### Crystals of space group R3 that contain oxygen, band gaps

For 7 crystals of space group R3 that contain oxygen, band gaps were calculated with PBEsol in Quantum ESPRESSO, and the table gives the results. The mean atomic masses are fixed by the formulas and were not calculated.

```
crystal,mean atomic mass (u),band gap (eV)
Li7HfO6,23,0.000
Sc3Al4GaO12,25,4.616
TiMnCr2O6,30,0.710
LaAl2Ga5O12,37,2.629
VFeSb2O6,45,0.000
GaHgSn2O6,60,0.000
ScGaBi2O6,63,2.997
```

Mean band gap: 2.560 eV for the 4 crystals that contain gallium, 0.237 eV for the others. Band gap and mean atomic mass show no clear relation in this table.